**Computed minimum direct gaps across crystals of space group Pnma**

Using HSE06@PBE in GPAW 26.7.0, the minimum direct gaps were calculated for 10 crystals of space group Pnma, and the results are tabulated below. The geometries used were relaxed with PBEsol in advance. The mean atomic mass is fixed by the formula and does not depend on the calculations.

```
crystal	minimum direct gap (eV)	mean atomic mass (u)
NaSbO3	2.81	38.55
Cs2S	3.35	99.29
PbZrO3	3.80	69.28
SnSeO4	4.16	43.61
MgH2	4.39	8.77
PbCO3	4.63	53.44
BaBr2	5.34	99.05
Al2O3	5.48	20.39
ZrO2	6.23	41.07
SrF2	9.50	41.87
```

The minimum direct gap does not follow the mean atomic mass in any clear way here. Of all the entries, SrF2 has the largest minimum direct gap, at 9.50 eV. The smallest minimum direct gap, 2.81 eV, is found for NaSbO3. ZrO2 and SrF2 have nearly the same mean atomic mass (41.07 u and 41.87 u) but clearly different minimum direct gap: 6.23 eV against 9.50 eV.